**Crystals of space group Cm that contain nitrogen: mean nearest-neighbour distance, density and effective electron mass**

The table lists the mean nearest-neighbour distance, density and effective electron mass of 15 crystals of space group Cm that contain nitrogen, which we calculate with PBEsol in Quantum ESPRESSO. The mean atomic mass is fixed by the formula and needs no calculation.

```
crystal       mean nearest-neighbour distance (Å)  density (g/cm³)  mean atomic mass (u)  electron mass (mₑ)
AlInB6N8                                    1.550            4.081                 19.92               0.611
ScAl2B5N8                                   1.653            3.501                 16.56               0.494
YScGa4N6                                    1.982            5.421                 41.40               0.465
Sc3AlGaN5                                   2.122            4.862                 30.16               0.351
ScAl3N4                                     1.912            3.330                 22.74               0.313
Y3ScGaInN6                                  2.272            6.350                 48.35               0.296
YSc4InN6                                    2.236            5.433                 38.97               0.268
Al4GaInN6                                   1.914            4.580                 31.38               0.248
Al2PN                                       2.029            2.790                 24.74               0.243
Al3Ga2InN6                                  1.920            5.052                 34.94               0.236
Y3Sc2GaN6                                   2.233            5.634                 42.53               0.231
YSc4GaN6                                    2.179            5.078                 35.21               0.226
ScAlGa2In2N6                                1.974            5.609                 43.76               0.196
YScIn2N4                                    2.280            6.892                 52.44               0.157
AlGaIn4N6                                   2.031            6.383                 53.34               0.079
```

YScIn2N4 has the highest density in the table (6.892 g/cm³), and Al2PN has the lowest density (2.790 g/cm³). A higher mean atomic mass largely goes together with a higher density, though not for every pair of crystals. Compared with AlInB6N8, Al2PN has a higher mean atomic mass (24.74 u against 19.92 u) but a lower density (2.790 g/cm³ against 4.081 g/cm³), contrary to the trend. AlInB6N8 has the lighter atoms, yet Al2PN has the lower density. This follows from the volumes per atom, 14.72 Å³ for Al2PN and 8.11 Å³ for AlInB6N8: dividing mass by volume per atom gives the lower density for Al2PN. Separating the 6 crystals that contain yttrium from the rest gives mean values of density of 5.801 g/cm³ and 4.465 g/cm³, respectively.